# Nitrogen interstitials and their maximum atomic spin moment, maximum gap near the Fermi level and maximum shift of a host atom

Listed here are 9 nitrogen interstitials together with their maximum atomic spin moment, maximum gap near the Fermi level and maximum shift of a host atom, each value having been calculated at the PBEsol level in the unnamed plane-wave code.

| crystal | crystal structure | defect | max. spin moment of an atom (μB) | max. gap near the Fermi level (eV) | max. shift of a host atom (Å) |
|---|---|---|---|---|---|
| Li2PNO2 | Cmc2_1 | N interstitial, cell of 49 atoms | 0.2 | 3.55 | 0.78 |
| MnTe | Cmc2_1 | N interstitial, cell of 33 atoms | 4.1 | 0.52 | 0.74 |
| Mg3ZnSi4N8 | P1 | N interstitial, cell of 33 atoms | 0.2 | 1.72 | 0.73 |
| Sc2Ga5InN8 | P-42m | N interstitial, cell of 33 atoms | 0.2 | 0.62 | 0.72 |
| Hf3N4 | I-43d | N interstitial, cell of 29 atoms | 0.2 | 2.08 | 0.65 |
| BC2N | P222_1 | N interstitial, −0.8% biaxial strain in the (010) plane, cell of 65 atoms | 0.2 | 0.84 | 0.60 |
| B6PN5 | P31m | N interstitial, cell of 37 atoms | 0.2 | 2.21 | 0.59 |
| AlN | wurtzite | N interstitial, cell of 49 atoms | 0.3 | 2.23 | 0.59 |
| Si3N4 | I-43d | N interstitial, cell of 29 atoms | 0.2 | 2.03 | 0.51 |

No clear relation between the maximum gap near the Fermi level and the maximum shift of a host atom appears in this table. The extremes of the maximum gap near the Fermi level in this set are the N interstitial in Li2PNO2, at 3.55 eV, and the N interstitial in MnTe, at 0.52 eV, the former being the largest and the latter the smallest.